# Calculated effective electron mass, band gap and formation energy of crystals of three elements

This table collects calculated effective electron mass, band gap and formation energy for 12 crystals of three elements. The calculations were carried out in Quantum ESPRESSO 7.5 with PBE+D3(BJ).

```
crystal          electron mass (mₑ)  band gap (eV)  formation energy (eV/atom)
In4Se3S (P-6m2)               0.076           0.33                     -0.5047
GaBP2 (R3m)                   0.320           0.37                     -0.1637
BiSbS3 (P2_1/m)               0.202           0.46                     -0.4166
Sn3Se5S (R3)                  0.276           0.46                     -0.3928
NaSbTe2 (P3m1)                0.224           0.50                     -0.2465
Cu2ICl (P4mm)                 0.243           0.94                     -0.2998
AlCuCl4 (Cmmm)                0.414           1.20                     -1.1424
Al6PN5 (P-6m2)                0.234           1.26                     -0.2792
AgSO3 (P2_1/m)                0.898           1.37                     -0.5522
ZnSiN2 (R-3m)                 0.431           2.37                     -0.4889
MgB2Cl8 (P-3m1)               0.756           3.48                     -1.1102
CaCdCl4 (C2/m)                0.489           3.76                     -1.8656
```

There is a general tendency for the band gap to be larger where the effective electron mass is larger. GaBP2 and NaSbTe2 are a case where the tendency fails, since GaBP2 has the larger effective electron mass (0.320 mₑ compared with 0.224 mₑ) but a band gap that is smaller (0.37 eV compared with 0.50 eV). For the 4 crystals that contain chlorine, the average band gap comes to 2.34 eV, against 0.89 eV for the remaining crystals. The band gap ranges from 0.33 eV for In4Se3S up to 3.76 eV for CaCdCl4.